This covers 14 crystals of space group C2/m that contain oxygen. The density of states near the Fermi level, mean nearest-neighbour distance and density in the table were all obtained from PBE calculations in VASP.

```
crystal     DOS within 0.2 eV of the Fermi level (states/eV per atom)  mean nearest-neighbour distance (Å)  density (g/cm³)
Ba2PbBiO6                                                        0.11                               2.3070              7.8
BaBiO3                                                           0.04                               2.2865              7.7
Ba2RuPbO6                                                        0.33                               2.2203              7.5
MgZn2Hg2O5                                                       0.10                               2.1576              8.7
Ba2TiRuO6                                                        0.28                               2.1432              6.4
Sr2TaSnO6                                                        0.22                               2.1337              6.6
Sr2NbSnO6                                                        0.19                               2.1323              5.6
Sr2HfRuO6                                                        0.28                               2.1241              7.0
Ca2ZrRuO6                                                        0.31                               2.0824              4.9
TiO                                                              0.36                               2.0463              4.9
CuSnO3                                                           0.43                               1.9935              5.7
Zn2CuSnO4                                                        0.21                               1.9563              5.9
FeNiPd2O4                                                        0.72                               1.9476              7.5
FeCuPt2O4                                                        0.64                               1.9461             10.7
```

The mean nearest-neighbour distance and the density of states near the Fermi level tend to move in opposite directions here. Where the mean nearest-neighbour distance is larger, the density of states near the Fermi level is usually lower. A case that breaks the pattern is Ba2RuPbO6. Its mean nearest-neighbour distance is larger than that of Zn2CuSnO4 (2.2203 Å vs. 1.9563 Å), and still its density of states near the Fermi level is higher, 0.33 states/eV per atom against 0.21 states/eV per atom for Zn2CuSnO4. Zn2CuSnO4 and FeCuPt2O4 have nearly the same mean nearest-neighbour distance (1.9563 Å and 1.9461 Å), but clearly different values of density of states near the Fermi level: 0.21 states/eV per atom and 0.64 states/eV per atom. Of all the crystals listed, FeNiPd2O4 has the highest density of states near the Fermi level and BaBiO3 the lowest density of states near the Fermi level: 0.72 states/eV per atom and 0.04 states/eV per atom, respectively.